Calculated maximum zone-centre phonon frequency without LO shift, minimum optical phonon frequency and volume per atom for crystals that contain tungsten

Collected here are 9 crystals that contain tungsten together with their maximum zone-centre phonon frequency without LO shift, minimum optical phonon frequency and volume per atom, as calculated in SIESTA 5.4.2 with PW91. The mean atomic mass in the table is not a result of the calculations but follows directly from the formula.

| crystal | structure | max. phonon at Γ, no LO shift (cm⁻¹) | min. optical phonon at Γ (cm⁻¹) | volume per atom (Å³) | mean atomic mass (u) |
|---|---|---|---|---|---|
| TiWCN | R3m | 691.94 | 168 | 10.3 | 64.43 |
| WO3 | P6/mmm | 964.31 | -278 | 15.3 | 57.96 |
| RuWO4 | Cmmm | 745.92 | 120 | 11.1 | 58.15 |
| Li2TiWO6 | R3 | 814.79 | 177 | 10.9 | 34.16 |
| WS3 | P6/mmm | 457.79 | -111 | 27.8 | 70.00 |
| WMoO6 | Fm-3m | 1022.32 | -699 | 14.1 | 46.97 |
| WO3 | P4/nmm | 1025.65 | -151 | 14.3 | 57.96 |
| WSe3 | P6/mmm | 255.98 | -89 | 32.9 | 105.19 |
| IrWO4 | Cmmm | 724.20 | 112 | 11.3 | 73.34 |

The highest minimum optical phonon frequency belongs to Li2TiWO6 (177 cm⁻¹) and the lowest to WMoO6 (-699 cm⁻¹). On the whole, the minimum optical phonon frequency is lower where the volume per atom is larger, although the rule is not strict. WSe3 and WMoO6 provide a counterexample. The volume per atom of WSe3 is larger (32.9 Å³ against 14.1 Å³), but the minimum optical phonon frequency of WSe3 is higher (-89 cm⁻¹ against -699 cm⁻¹). Along the series WO3 (P6/mmm) -278 cm⁻¹, WS3 -111 cm⁻¹, WSe3 -89 cm⁻¹, in which a single element moves down its group, the minimum optical phonon frequency rises at each step. In the table of phonon frequencies, a negative entry stands for an imaginary frequency, and such a frequency tells us that the structure is not stable in this form.